Here are 7 crystals that contain vanadium. We calculated their mean nearest-neighbour distance and formation energy with PBEsol, using VASP. Don't count the mean atomic mass as a result. It comes from the formula alone.

```
crystal,mean nearest-neighbour distance (Å),mean atomic mass (u),formation energy (eV/atom)
HfVSi2 (Pmmm),2.62,71.40,-0.3892
VCu4O4 (I-4),1.88,41.01,-1.0637
VMoGe3As (Cm),2.62,73.28,-0.2347
V4CN3 (Pm-3m),2.04,32.23,-1.0316
VGeN2 (R-3m),2.11,37.90,-0.2611
VFeSi (half-Heusler),2.33,44.96,-0.3671
La2V2O9 (C2/m),1.91,40.28,-2.5773
```

Put the mean nearest-neighbour distance next to the formation energy. Mostly, when one goes up, so does the other. Here's an exception. The mean nearest-neighbour distance of HfVSi2, 2.62 Å, is larger than the 2.11 Å of VGeN2. Even so, the formation energy of HfVSi2 is lower: -0.3892 eV/atom, where VGeN2 has -0.2611 eV/atom.